Overview of the mean nearest-neighbour distance and surface energy of films with (010) faces

The table below lists the mean nearest-neighbour distance and surface energy of 9 films with (010) faces, which I calculated with LDA in VASP 6.6.1.

| crystal | crystal structure | film | mean nearest-neighbour distance (Å) | surface energy (J/m²) |
|---|---|---|---|---|
| W3Mo(010) | Cmmm | 4.4 Å | 2.574 | 3.4 |
| TiTaNbMo3(010) | Cmm2 | 9.1 Å | 2.676 | 2.7 |
| IrSbS(010) | Pmn2_1 | 9.8 Å | 2.389 | 2.1 |
| Li2TaSbN4(010) | C2/m | 6.1 Å | 1.990 | 2.0 |
| TiSiGe(010) | Fdd2 | 4.3 Å | 2.468 | 1.9 |
| ZrAs2(010) | Pnma | 7.3 Å | 2.628 | 1.5 |
| ScInCu2O4(010) | C2/m | 8.1 Å | 1.863 | 1.2 |
| K2PtS2(010) | Immm | 10.3 Å | 2.628 | 0.6 |
| InSb(010) | Pmmn | 14.6 Å | 2.971 | 0.5 |

The mean nearest-neighbour distances show no clear dependence on the surface energies in this table. The mean nearest-neighbour distance ranges from 1.863 Å for ScInCu2O4(010) to 2.971 Å for InSb(010).